I ran PBEsol calculations in GPAW 26.7.0 for 9 point defects in crystals that contain germanium, and the table gives the resulting defect formation energy and maximum shift of a host atom.

| crystal | crystal structure | defect | defect formation energy (eV) | max. shift of a host atom (Å) |
|---|---|---|---|---|
| GeTe | R3m | Te vacancy, +1% biaxial strain in the (0001) plane, cell of 31 atoms | 2.06 | 0.69 |
| SiGe2 | P3m1 | Si-on-Ge antisite (next to 3 Ge and 1 Si), +4.5% biaxial strain in the (0001) plane, cell of 24 atoms | −0.12 | 0.04 |
| Si3Ge3N8 | R-3m | Si-on-Ge antisite, cell of 28 atoms | −2.43 | 0.07 |
| Si5Ge5Sn2 | Cm | Si-on-Sn antisite (site 2 of 2), cell of 36 atoms | −0.35 | 0.18 |
| Si7GeSn4 | Pm | H interstitial, cell of 25 atoms | 1.03 | 0.54 |
| SiGe3 | P2_1/m | Ge-on-Si antisite, cell of 32 atoms | 0.08 | 0.04 |
| Si2Ge | P3m1 | Si vacancy (site 6 of 8), cell of 35 atoms | 3.17 | 0.72 |
| Si5Ge3 | P3m1 | Si vacancy (site 5 of 5), cell of 31 atoms | 2.41 | 2.01 |
| Si3Ge5 | P3m1 | Ge-on-Si antisite (site 2 of 3), cell of 32 atoms | 0.08 | 0.04 |

Crystals with a higher defect formation energy mostly had a larger maximum shift of a host atom as well. The Ge-on-Si antisite in SiGe3 and the Si-on-Sn antisite in Si5Ge5Sn2 did not fit this. The defect formation energy of the Ge-on-Si antisite in SiGe3 was higher (0.08 eV against −0.35 eV), but its maximum shift of a host atom was smaller, 0.04 Å against 0.18 Å. The Si-on-Ge antisite in SiGe2 and the Si-on-Ge antisite in Si3Ge3N8 broke the trend as well: the Si-on-Ge antisite in SiGe2 had the higher defect formation energy (−0.12 eV against −2.43 eV), yet its maximum shift of a host atom was smaller than that of the Si-on-Ge antisite in Si3Ge3N8 (0.04 Å against 0.07 Å). Defect energies were computed for neutral defects, with atoms exchanged with the pure elements.